**Crystals with the cubic perovskite structure compared by lattice parameter a, transverse speed of sound and elastic constant C12**

For 14 crystals with the cubic perovskite structure we give the lattice parameter a, transverse speed of sound and elastic constant C12. All values were computed with PET-OMat-S using UPET 0.3.1.

\begin{tabular}{lrrr}
\hline
crystal & a (Å) & transverse speed of sound (km/s) & C12 (GPa) \\
\hline
TiVO3 & 3.86 & 3.635 & 137.73 \\
TiBiO3 & 3.96 & 2.667 & 126.00 \\
SrMoO3 & 4.07 & 3.010 & 120.03 \\
BaSnO3 & 4.19 & 3.566 & 76.21 \\
KPdF3 & 4.30 & 2.256 & 41.15 \\
KCuH3 & 3.72 & 3.461 & 40.02 \\
CsBiO3 & 4.42 & 2.788 & 36.28 \\
KNbH3 & 4.06 & 3.377 & 26.16 \\
CsCdBr3 & 5.62 & 1.592 & 15.60 \\
RbHgBr3 & 5.65 & 1.258 & 15.00 \\
RbGeBr3 & 5.58 & 1.689 & 10.42 \\
CsSnBr3 & 5.90 & 1.454 & 6.95 \\
RbSnBr3 & 5.88 & 1.503 & 6.79 \\
RbPbBr3 & 5.98 & 1.347 & 5.78 \\
\hline
\end{tabular}

The lattice parameter a tends to fall as the elastic constant C12 rises. SrMoO3 and KCuH3 go against this: SrMoO3 has the higher elastic constant C12 (120.03 GPa against 40.02 GPa), yet its lattice parameter a is larger (4.07 Å against 3.72 Å). The elastic constant C12 decreases steadily down the group in RbGeBr3 10.42 GPa, RbSnBr3 6.79 GPa, RbPbBr3 5.78 GPa. The highest elastic constant C12 belongs to TiVO3 (137.73 GPa) and the lowest to RbPbBr3 (5.78 GPa). Splitting the table, the 5 crystals that contain oxygen average 99.25 GPa in elastic constant C12, while the others average 18.65 GPa.